For 8 crystals of four elements, the net spin moment per atom and density of states near the Fermi level given below were calculated with PBEsol, using VASP 6.6.1. These calculations used structures relaxed in advance with LDA.

| crystal | structure | net moment per atom (μB) | DOS within 0.2 eV of the Fermi level (states/eV per atom) |
|---|---|---|---|
| MnCoNi3Pt3 | P-4m2 | 0.037 | 1.320 |
| MnCoNi3Pd3 | P-4m2 | 0.045 | 1.409 |
| Cu2GeSnO6 | R3 | 0.200 | 0.574 |
| CsTiSeS | Pmm2 | 0.250 | 0.687 |
| RbTiSeS | Pmm2 | 0.252 | 0.644 |
| KTiSeS | Pmm2 | 0.252 | 0.635 |
| GaFeAg2Te4 | I-4 | 0.425 | 0.641 |
| BaLaFe2O6 | Fm-3m | 0.626 | 0.333 |

Crystals with a larger net spin moment per atom generally have a lower density of states near the Fermi level. RbTiSeS departs from this tendency: its net spin moment per atom is larger than that of Cu2GeSnO6 (0.252 μB against 0.200 μB), yet its density of states near the Fermi level is higher (0.644 states/eV per atom against 0.574 states/eV per atom). The net spin moment per atom ranges from 0.037 μB for MnCoNi3Pt3 to 0.626 μB for BaLaFe2O6.